The table lists the distance to the site's neighbours and substitution energy of 21 point defects in crystals that contain antimony, calculated with MACE-MPA-0+D3(BJ) in MACE.

| crystal | crystal structure | defect | mean distance to neighbours (Å) | substitution energy (eV) |
|---|---|---|---|---|
| Na3SbO3 | I-43m | N-doped, cell of 28 atoms | 1.9637 | 4.94 |
| ScSbTe3 | – | Zn-doped, sheet, cell of 20 atoms | 3.2052 | 2.45 |
| CuSbS2 | Pnma | Ge-doped, cell of 32 atoms | 2.4920 | 1.59 |
| Sb4Te5Se | P2/m | P-doped, cell of 40 atoms | 2.9092 | 1.31 |
| Al2In2Sb3As | Pmm2 | Ti-doped, cell of 32 atoms | 2.6042 | 0.69 |
| AlGaBiSb | R3m | Ge-doped, cell of 28 atoms | 2.4838 | 0.56 |
| Sb2AsS2 | C2/m | Si-doped, cell of 30 atoms | 2.5818 | 0.54 |
| Sb4Se3S3 | Pm | Te-doped, cell of 40 atoms | 2.9281 | 0.46 |
| NaCdSb | Pnma | In-doped, cell of 24 atoms | 2.9223 | 0.25 |
| Al2Ga4InSb7 | Cm | Zn-doped, cell of 28 atoms | 2.6335 | 0.25 |
| AlGa3In2SbAs5 | Cm | Cd-doped, cell of 36 atoms | 2.6675 | 0.24 |
| SnSb2Te4 | – | Bi-doped, sheet, cell of 28 atoms | 3.1375 | 0.15 |
| Ga4SbAsP2 | P3m1 | Si-doped, cell of 32 atoms | 2.3596 | 0.10 |
| In3SbP2 | P3m1 | Te-doped, cell of 24 atoms | 2.8879 | 0.06 |
| BiSb5Te6 | P3m1 | Se-doped, cell of 36 atoms | 2.8356 | -0.17 |
| BiSb3Te5S | R3m | Se-doped, cell of 40 atoms | 2.8381 | -0.21 |
| Bi5SbSe6 | P3m1 | Pb-doped, cell of 36 atoms | 3.0740 | -0.21 |
| SbSI | Pnma | Cl-doped, cell of 24 atoms | 2.7950 | -0.36 |
| AlGa2SbP2 | P3m1 | S-doped, cell of 24 atoms | 2.4799 | -0.44 |
| Sb2TeSe | P3m1 | Cl-doped, cell of 36 atoms | 2.9637 | -0.73 |
| InSbS | C2/m | O-doped, cell of 36 atoms | 2.1636 | -0.96 |

N-doped Na3SbO3 has the highest substitution energy in the table, 4.94 eV, and O-doped InSbS has the lowest substitution energy, -0.96 eV. In this table the substitution energy and the distance to the site's neighbours show no clear relation. Only neutral defects are considered. Their energies assume that atoms are exchanged with the pure elements.